### Survey of crystals that contain nitrogen: elastic constant C12, shear modulus and density of states near the Fermi level

Calculations with r2SCAN in the unnamed code give the elastic constant C12, shear modulus and density of states near the Fermi level of the 13 crystals that contain nitrogen listed below.

```
crystal	C12 (GPa)	shear modulus (GPa)	DOS within 0.2 eV of the Fermi level (states/eV per atom)
SnN (rock salt)	119	53.57	0.420
Y3MgN (Pm-3m)	48	51.23	1.014
Ga2PN (P3m1)	81	63.54	0.059
Hf2TaC2N (P3m1)	148	188.79	0.248
TiNb2MoN4 (P3m1)	192	209.68	0.433
Ca6AuSiN2 (Fm-3m)	35	39.19	0.575
Ti4C3N (Pm-3m)	133	209.22	0.202
CdWN2 (P6_3/mmc)	177	87.82	0.094
TiMoN2 (P6_3/mmc)	195	213.61	0.595
ZrHf2CN2 (P3m1)	131	180.06	0.259
Ti3AlN4 (R-3m)	149	199.39	0.369
Ta2MoN3 (P-6)	252	142.29	0.411
AlIn3Sb3N (P3m1)	51	14.47	0.142
```

Of all entries, TiMoN2 shows the highest shear modulus and AlIn3Sb3N the lowest shear modulus. As a rule, though not without exceptions, a higher elastic constant C12 goes with a higher shear modulus in this table. The tendency does not hold for Ta2MoN3 and Ti4C3N. The elastic constant C12 of Ta2MoN3 is higher (252 GPa against 133 GPa), but its shear modulus is lower (142.29 GPa against 209.22 GPa). CdWN2 and Hf2TaC2N also break the trend. The elastic constant C12 of CdWN2 is higher (177 GPa vs. 148 GPa), but its shear modulus is lower (87.82 GPa vs. 188.79 GPa). Averaged over the 4 crystals that contain titanium, the shear modulus is 207.97 GPa. For the remaining crystals it is 91.22 GPa.